Band gaps of crystals of three elements

For 6 crystals of three elements I calculated the band gaps with r2SCAN+rVV10 in VASP 6.6.1. The results are in the table that follows. Structural relaxation was done separately, with rev-vdW-DF2, before the calculations reported here. I derived the mean atomic mass from each formula. It is not an output of the calculations.

| crystal | structure | band gap (eV) | mean atomic mass (u) |
|---|---|---|---|
| NiPtO4 | P2/m | 0.5 | 53.0 |
| InPbTe | R-3m | 0.0 | 149.9 |
| W2Te3Se | P3m1 | 0.8 | 138.2 |
| ReSnS4 | P3m1 | 0.0 | 72.2 |
| Mo4Te5Se3 | P3m1 | 0.6 | 104.9 |
| Hg3SnS4 | P4/mmm | 0.0 | 106.1 |

I split the table into the 3 crystals that contain tellurium and the remainder. The mean band gap is 0.5 eV in the first group and 0.2 eV in the second. There is no consistent pattern linking band gap to mean atomic mass among these entries.